## Computed substitution energy, change in volume per atom and distance to the site's neighbours of point defects in crystals that contain silver

The table lists substitution energy, change in volume per atom and distance to the site's neighbours for 16 point defects in crystals that contain silver. All values were calculated with MACE-MPA-0 in MACE 0.3.16.

```
crystal      crystal structure                                                              defect  substitution energy (eV)  change in volume (%)  mean distance to neighbours (Å)
Ag6SnSb                   Pmm2                                          Al-doped, cell of 32 atoms                     0.042                 −1.44                             2.94
Ag2BiO3                     Pc                                          Pd-doped, cell of 24 atoms                    −0.719                 −1.24                             2.03
Ag                         fcc                                          Ru-doped, cell of 27 atoms                     1.987                 −1.03                             2.91
ZrAg5                   P4/mmm                                          Cu-doped, cell of 24 atoms                     0.151                 −1.00                             2.95
In4CuAg                   I422                                          Li-doped, cell of 24 atoms                    −0.485                 −0.99                             2.85
GaAgSe2                  I-42d                                          Zn-doped, cell of 32 atoms                    −0.481                 −0.91                             2.55
AgSn2                 fluorite                                          In-doped, cell of 24 atoms                    −0.130                 −0.30                             2.95
Ag2O                  P4_2/nnm  N-doped, −1.6% biaxial strain in the (001) plane, cell of 24 atoms                     2.753                 −0.23                             2.03
AlAgTe2                   P3m1                                          Zn-doped, cell of 36 atoms                    −0.654                 −0.23                             2.71
In4CuAg3Te8                P-4                                          Ge-doped, cell of 32 atoms                     1.113                 −0.14                             2.84
Mg2InAgTe4               I-42m                                          Sc-doped, cell of 40 atoms                    −1.410                  0.04                             2.81
AlAgHg2S4                I-42m                                          In-doped, cell of 32 atoms                    −0.570                  0.13                             2.53
Ni2AgSn                Heusler                                          Cu-doped, cell of 32 atoms                     0.169                  0.55                             2.70
ScAg                 CsCl type                                          Mg-doped, cell of 32 atoms                     0.579                  0.55                             3.04
AlAg6Bi                   Pmm2                                          Mg-doped, cell of 32 atoms                    −0.505                  0.63                             2.99
AgBC4N4                  P-43m                                          Zn-doped, cell of 40 atoms                     2.171                  4.30                             2.00
```

The largest distance to the site's neighbours in the table belongs to Mg-doped ScAg, at 3.04 Å, and the smallest to Zn-doped AgBC4N4, at 2.00 Å. Change in volume per atom does not follow distance to the site's neighbours in any clear way here.